# Tabulated maximum atomic spin moment and defect formation energy of point defects in crystals that contain iron

This table collects the maximum atomic spin moment and defect formation energy of 9 point defects in crystals that contain iron. Each value was calculated in VASP with PBE.

| crystal | crystal structure | defect | max. spin moment of an atom (μB) | defect formation energy (eV) |
|---|---|---|---|---|
| AlFeBi2O6 | R3 | O vacancy (3-fold site), cell of 29 atoms | 3.783 | 3.23 |
| CdFeO2 | R-3m | O vacancy, cell of 27 atoms | 3.719 | 2.51 |
| Fe4O3F5 | Amm2 | O vacancy (site 2 of 3), cell of 23 atoms | 3.662 | 3.17 |
| Ga2FeSe4 | P-42m | Ga vacancy, cell of 27 atoms | 3.298 | 2.41 |
| La2FeCoSi2 | P-4m2 | Fe-on-Si antisite, cell of 24 atoms | 2.414 | 2.70 |
| ScTaFe3Pt3 | P-4m2 | Fe vacancy (next to 4 Fe, 4 Pt and 4 Ta), −1% biaxial strain in the (001) plane, cell of 31 atoms | 2.290 | 1.62 |
| ScFeGe | P-62m | Ge vacancy (next to 6 Fe and 3 Sc), cell of 26 atoms | 2.095 | 2.27 |
| VFeCoSi | F-43m | Co-on-V antisite, cell of 32 atoms | 1.224 | 0.84 |
| Fe2O3 | R-3c | H interstitial, cell of 41 atoms | 0.963 | 0.81 |

In general, a higher defect formation energy goes with a larger maximum atomic spin moment, although the trend is not strict. One counterexample is the O vacancy in Fe4O3F5, whose defect formation energy of 3.17 eV is higher than that of the O vacancy in CdFeO2 (2.51 eV). Its maximum atomic spin moment of 3.662 μB is nevertheless smaller than the 3.719 μB found for the O vacancy in CdFeO2. The defect formation energy ranges from 0.81 eV for the H interstitial in Fe2O3 to 3.23 eV for the O vacancy in AlFeBi2O6.

Each defect is neutral. Its energy is taken for atoms exchanged with the pure elements.